Maximum zone-centre phonon frequency without LO shift, effective hole mass and lattice parameter c of crystals of space group Pmm2 that contain oxygen

For 6 crystals of space group Pmm2 that contain oxygen, the table gives the maximum zone-centre phonon frequency without LO shift, effective hole mass and lattice parameter c as calculated with r2SCAN in the unnamed plane-wave code.

```
crystal     max. phonon at Γ, no LO shift (cm⁻¹)  hole mass (mₑ)   c (Å)
Zn3CdO4                                    542.3           0.386  4.6608
TiSnPb2O6                                  722.5           0.604  4.1569
ZrSn2Pb3O9                                 726.2           0.779  4.1724
SrTiSnPbO6                                 784.9           0.674  4.1002
Sr2TaBiO6                                  787.4           1.158  5.4166
Ca2TiSnO6                                  816.2           1.544  4.0796
```

Ca2TiSnO6 has the largest effective hole mass in the table, 1.544 mₑ, and Zn3CdO4 the smallest, 0.386 mₑ. A higher maximum zone-centre phonon frequency without LO shift mostly goes with a larger effective hole mass in this table.

Compare SrTiSnPbO6 with ZrSn2Pb3O9. The maximum zone-centre phonon frequency without LO shift of SrTiSnPbO6 is higher (784.9 cm⁻¹ against 726.2 cm⁻¹), while its effective hole mass is smaller (0.674 mₑ against 0.779 mₑ). Similar maximum zone-centre phonon frequency without LO shift does not mean similar effective hole mass. For SrTiSnPbO6 and Sr2TaBiO6 the maximum zone-centre phonon frequency without LO shift is 784.9 cm⁻¹ and 787.4 cm⁻¹, the effective hole mass 0.674 mₑ and 1.158 mₑ.